We report the density, volume per atom and Poisson's ratio of 12 crystals of three elements, calculated at the bond-order level with LAMMPS.

| crystal | structure | density (g/cm³) | volume per atom (Å³) | Poisson's ratio |
|---|---|---|---|---|
| Zn4CdTe5 | R3m | 5.879 | 28.6 | 0.3305 |
| ZnCd2Te3 | Cmc2_1 | 5.878 | 31.7 | 0.3005 |
| ZnCd3Te4 | P-43m | 5.874 | 32.3 | 0.3020 |
| ZnCd4Te5 | Imm2 | 5.872 | 32.6 | 0.3067 |
| ZnCd4Te5 | R3m | 5.861 | 32.7 | 0.3127 |
| ZnCd7Te8 | P3m1 | 5.861 | 33.2 | 0.3072 |
| Cd4Te3Se | P-43m | 5.854 | 32.3 | 0.3090 |
| ZnCdTe2 | P3m1 | 5.854 | 30.7 | 0.3146 |
| Cd2TeSe | P-4m2 | 5.847 | 30.6 | 0.3116 |
| Cd2TeSe | R3m | 5.842 | 30.7 | 0.3224 |
| Cd2TeSe | P3m1 | 5.839 | 30.7 | 0.3187 |
| Cd6TeSe5 | R3 | 5.815 | 28.5 | 0.3389 |

The volume per atom and the Poisson's ratio broadly move in opposite directions: where the volume per atom is larger, the Poisson's ratio is mostly lower. For ZnCd4Te5 (R3m) and ZnCd2Te3 the pattern is reversed: ZnCd4Te5 (R3m) leads in volume per atom (32.7 Å³ against 31.7 Å³), yet its Poisson's ratio is higher (0.3127 against 0.3005). We see the same departure for ZnCd7Te8 compared with ZnCd3Te4. The volume per atom is larger for ZnCd7Te8 (33.2 Å³ against 32.3 Å³), yet the Poisson's ratio is higher for ZnCd7Te8 (0.3072 against 0.3020). The Poisson's ratio ranges from 0.3005 for ZnCd2Te3 to 0.3389 for Cd6TeSe5.